Crystals that contain selenium compared by minimum direct gaps

This table covers 11 crystals that contain selenium. Their minimum direct gaps were calculated in VASP 6.6.1 at the r2SCAN+rVV10 level. Before these calculations, the crystal structures were relaxed with PBE+D3(BJ). Mean atomic masses come from the chemical formulas, not from the calculations.

| crystal | structure | minimum direct gap (eV) | mean atomic mass (u) |
|---|---|---|---|
| SbSeI | Pnma | 1.63 | 109.21 |
| Al2Tl2Se3S | P3m1 | 1.09 | 91.46 |
| WMo3TeSe7 | P3m1 | 1.29 | 96.01 |
| MoSe2 | P6_3/mmc | 1.56 | 84.63 |
| Sn2Se3S | Pm | 0.99 | 84.40 |
| WTeSe | P-3m1 | 1.48 | 130.14 |
| Bi2TeSeS | R3m | 0.34 | 131.32 |
| Y2TeSeO | R3m | 1.39 | 80.08 |
| Bi2Sb2Te2Se3S | Pm | 0.76 | 118.57 |
| W2SeS3 | P2_1/m | 1.47 | 90.47 |
| Mo4Te2Se5S | Pm | 1.12 | 88.83 |

The largest minimum direct gap in the table belongs to SbSeI (1.63 eV), the smallest to Bi2TeSeS (0.34 eV). Comparing mean atomic mass with minimum direct gap across the table reveals no clear pattern.

Taken as a group, the 6 crystals that contain sulfur have a mean minimum direct gap of 0.96 eV, while the others have one of 1.47 eV. With almost equal mean atomic masses, 130.14 u for WTeSe and 131.32 u for Bi2TeSeS, the two still differ clearly in minimum direct gap: 1.48 eV against 0.34 eV.